## The outward shift of the neighbours, maximum shift of a host atom and density of states near the Fermi level of point defects in crystals that contain nitrogen from calculation

All values in the table were calculated with PBE in VASP and give the outward shift of the neighbours, maximum shift of a host atom and density of states near the Fermi level of 10 point defects in crystals that contain nitrogen.

```
crystal  crystal structure                                                                                defect  mean outward shift of neighbours (Å)  max. shift of a host atom (Å)  DOS within 0.4 eV of the Fermi level (states/eV per atom)
Zr5HfN6              P-6m2                                            Zr vacancy (site 1 of 3), cell of 35 atoms                                  0.13                           0.14                                                      0.273
ZrTiN2              P4/mmm                                   N vacancy (next to 4 Ti and 2 Zr), cell of 31 atoms                                  0.12                           0.16                                                      0.422
Ta5NbN6                 Cm                                            Ta vacancy (site 2 of 4), cell of 23 atoms                                  0.11                           0.17                                                      0.249
Hf3CN2               P-3m1                                    Hf vacancy (next to 3 C and 3 N), cell of 23 atoms                                  0.10                           0.12                                                      0.163
Hf5CN4                R-3m                                            Hf vacancy (site 3 of 3), cell of 29 atoms                                  0.07                           0.08                                                      0.241
ZrTaCN                 R3m                                                           N vacancy, cell of 27 atoms                                  0.05                           0.07                                                      0.336
TaNbCN                 R3m                                                          Nb vacancy, cell of 27 atoms                                  0.05                           0.15                                                      0.313
TaNbN                 P31m                                                   Nb-on-Ta antisite, cell of 27 atoms                                  0.01                           0.01                                                      0.405
TaNbN2               P-3m1  N vacancy (next to 6 Nb), +1.2% biaxial strain in the (0001) plane, cell of 31 atoms                                 -0.01                           0.04                                                      0.348
ZnSnN2               P-6m2                                   N vacancy (next to 3 Sn and 2 Zn), cell of 31 atoms                                 -0.03                           0.10                                                      0.162
```

In this set, the density of states near the Fermi level does not follow the maximum shift of a host atom in any clear way. The mean density of states near the Fermi level is 0.226 states/eV per atom for the 3 crystals that contain hafnium and 0.319 states/eV per atom for the others.